### Calculated surface energy, mean nearest-neighbour distance and electron affinity of films that contain oxygen

Here we look at 10 films that contain oxygen. Their surface energy, mean nearest-neighbour distance and electron affinity, given in the table, come from calculations with r2SCAN+D3(BJ)-ATM carried out in the unnamed plane-wave code.

\begin{tabular}{lrrrrr}
\hline
crystal & crystal structure & film & surface energy (J/m²) & mean nearest-neighbour distance (Å) & electron affinity (eV) \\
\hline
IrO2(110) & Pa-3 & 3.4 Å & 2.2 & 1.8926 & 5.02 \\
NbVO5(010) & Cm & 7.4 Å & 0.6 & 1.7266 & 4.97 \\
LaBiO4(001) & C2/c & 4.1 Å & 0.8 & 2.1459 & 4.45 \\
MgZnO2(11-20) & R-3m & 7.5 Å & 2.3 & 2.0338 & 3.64 \\
HfSiO4(110) & I4\_1/amd & 7.0 Å & 1.7 & 1.7140 & 3.30 \\
ZnAlNO(100) & Pca2\_1 & 5.5 Å & 1.6 & 1.7811 & 3.06 \\
RbBrO3(11-20) & R3m & 12.3 Å & 0.3 & 1.9170 & 2.34 \\
HfO2(100) & P4\_2/nmc & 9.0 Å & 1.9 & 2.0496 & 1.56 \\
Mg4VO5(001) & I4/m & 6.4 Å & 1.3 & 2.0836 & 1.51 \\
Li2O(311) & antifluorite & 5.5 Å & 1.8 & 1.7665 & 1.18 \\
\hline
\end{tabular}

Sorting the crystals by mean nearest-neighbour distance leaves the electron affinity scattered, so within this table the two are not clearly related. The electron affinity is largest for IrO2(110), at 5.02 eV, and smallest for Li2O(311), at 1.18 eV. Although the mean nearest-neighbour distance of ZnAlNO(100) (1.7811 Å) is close to that of Li2O(311) (1.7665 Å), the two crystals differ clearly in electron affinity, with 3.06 eV and 1.18 eV.